For 7 crystals of space group Cmc2_1, the minimum direct gaps were calculated with WC using GPAW 26.7.0. The results are given in the table. All crystal structures were relaxed beforehand with r2SCAN. The mean atomic mass in the table is determined by the composition alone and is not an output of the calculations.

```
crystal   minimum direct gap (eV)  mean atomic mass (u)
Ga2InP3                      1.08                 57.86
Ga3AsN2                      1.33                 52.02
Ti2N2O                       2.15                 27.95
LiSi2N3                      5.55                 17.52
Al4CO4                       3.97                 20.44
Cd3TeS2                      0.81                 88.16
Mg3Hf2O7                     4.49                 45.16
```

Among the listed crystals, the minimum direct gap is largest for LiSi2N3 (5.55 eV) and smallest for Cd3TeS2 (0.81 eV). With some exceptions, the crystals with a higher mean atomic mass are those with a smaller minimum direct gap. Mg3Hf2O7 and Ti2N2O do not follow this trend. Mg3Hf2O7 has the higher mean atomic mass (45.16 u against 27.95 u), but its minimum direct gap is larger (4.49 eV against 2.15 eV).